Here are the calculated minimum optical phonon frequency and isotopically pure lattice thermal conductivity at 300 K of 11 crystals of space group Cmc2_1. Method: PBEsol, run in the unnamed plane-wave code.

| crystal | min. optical phonon at Γ (cm⁻¹) | lattice thermal conductivity at 300 K, single isotopes (W/(m K)) |
|---|---|---|
| Ag2SiTe3 | 23.4 | 1 |
| MgZn2Te3 | 32.7 | 7 |
| Mg2CdSeS2 | 49.5 | 6 |
| MgZn2S3 | 62.3 | 14 |
| MgZn2O3 | 77.8 | 27 |
| TaZn2N3 | 91.4 | 23 |
| VZn2N3 | 107.5 | 25 |
| Zn2PN3 | 127.5 | 31 |
| Mg2SbN3 | 132.8 | 37 |
| Mg2AsN3 | 181.3 | 39 |
| Mg2PN3 | 229.9 | 26 |

Crystals with a higher isotopically pure lattice thermal conductivity at 300 K mostly have a higher minimum optical phonon frequency as well. MgZn2O3 is an exception. Its isotopically pure lattice thermal conductivity at 300 K is higher than that of VZn2N3 (27 W/(m K) against 25 W/(m K)), but its minimum optical phonon frequency is lower (77.8 cm⁻¹ against 107.5 cm⁻¹).